A computational survey of electron affinity and minimum direct gap in films that contain aluminium

For 12 films that contain aluminium, the electron affinity and minimum direct gap were determined by calculation. The method was LDA and the code was CP2K 2026.2. Structural relaxation was carried out beforehand at the r2SCAN level.

```
crystal            crystal structure    film  electron affinity (eV)  minimum direct gap (eV)
AlGa3P2N2(010)                    Cm   8.8 Å                   4.181                     1.43
Al2O3(100)                      C2/m   5.7 Å                   2.920                     4.36
AlBN2(11-20)                    P3m1   8.6 Å                   2.544                     2.85
Al4As3P(010)                      Cm   6.0 Å                   4.511                     1.17
Al2Ga3InSb6(010)                  Cm  13.1 Å                   4.145                     0.70
Sc4AlInN6(010)                  C2/m   9.4 Å                   2.918                     1.02
Al2Ga3As5(100)                 I-4m2   6.0 Å                   4.937                     0.69
GaAlN2(100)                   Pca2_1  10.9 Å                   3.760                     2.26
Al2In2BP5(010)                    Cm   3.8 Å                   4.059                     1.83
AlGa2In2P5(11-20)                R3m   7.9 Å                   4.255                     1.57
ScAl2InN4(11-20)                P3m1   5.0 Å                   3.900                     0.99
Cs3AlF6(110)                   Fm-3m  13.0 Å                   1.667                     4.87
```

- The electron affinity and the minimum direct gap broadly move in opposite directions: where the former is larger, the latter is usually smaller.
- One exception is Al2In2BP5(010) relative to Sc4AlInN6(010). The electron affinity is 4.059 eV for Al2In2BP5(010) and 2.918 eV for Sc4AlInN6(010), but the minimum direct gap of Al2In2BP5(010), 1.83 eV, is larger than the 1.02 eV of Sc4AlInN6(010).
- Despite an almost identical electron affinity, at 2.920 eV for Al2O3(100) and 2.918 eV for Sc4AlInN6(010), the two crystals differ markedly in minimum direct gap: 4.36 eV against 1.02 eV.
- The mean electron affinity is 4.256 eV for the 5 crystals that contain gallium and 3.217 eV for all others.
- The largest electron affinity in the table belongs to Al2Ga3As5(100) (4.937 eV), and the smallest to Cs3AlF6(110) (1.667 eV).